**Calculated band gap and mean nearest-neighbour distance of crystals that contain magnesium**

For 14 crystals that contain magnesium, the band gap and mean nearest-neighbour distance are given in the following table. The values were obtained from calculations with r2SCAN in the unnamed code.

```
crystal     structure  band gap (eV)  mean nearest-neighbour distance (Å)
Mg2SiO4        spinel          5.963                                 1.78
MgC2             C2/m          2.786                                 1.57
MgBe7C4         P-43m          1.335                                 1.92
MgSnO2         P4_2mc          1.257                                 2.04
Mg3BeC2         Pn-3m          1.067                                 2.26
MgZn2Cd3O6       P3m1          0.455                                 2.03
LiMgPt6        P4/mmm          0.000                                 2.73
Mg3Sn        P6_3/mmc          0.000                                 3.13
MgCo6Ge6       P6/mmm          0.000                                 2.42
Mg3ZnIn2         Amm2          0.000                                 2.99
Li4MgBi3       I4/mmm          0.000                                 3.17
La2MgCdAg4     P4/mmm          0.000                                 3.12
Mg2ZnSi2         P2/c          0.000                                 2.55
YMg             P-6m2          0.000                                 3.33
```

In general, the band gap tends to be smaller where the mean nearest-neighbour distance is larger. This is a tendency, not a strict rule. The trend does not hold everywhere. Compared with MgC2, Mg2SiO4 has a larger mean nearest-neighbour distance (1.78 Å against 1.57 Å), but its band gap is larger (5.963 eV against 2.786 eV). The mean nearest-neighbour distance ranges from 1.57 Å for MgC2 to 3.33 Å for YMg.